I run RPBE calculations in SIESTA for 6 films with (001) faces, and the table shows the resulting work function and density of states near the Fermi level. The geometries are those relaxed with LDA, a separate step with another method.

| crystal | crystal structure | film | work function (eV) | DOS within 0.2 eV of the Fermi level (states/eV per atom) |
|---|---|---|---|---|
| PdSe2(001) | Pa-3 | 6.1 Å | 4.854 | 0.267 |
| Al5Cu(001) | – | 13 Å, Al at the surface | 3.881 | 0.377 |
| Hf2V3Si10(001) | – | 10 Å, Hf at the surface | 2.612 | 0.598 |
| Nb2V3Si10(001) | – | 10 Å, Nb at the surface | 3.396 | 0.634 |
| Ta2V3Si10(001) | – | 10 Å, Ta at the surface | 3.579 | 0.634 |
| VSi2(001) | – | 10 Å, V at the surface | 3.958 | 0.772 |

The work function ranges from 2.612 eV for Hf2V3Si10(001) up to 4.854 eV for PdSe2(001). I see no clear relation between the density of states near the Fermi level and the work function in this table.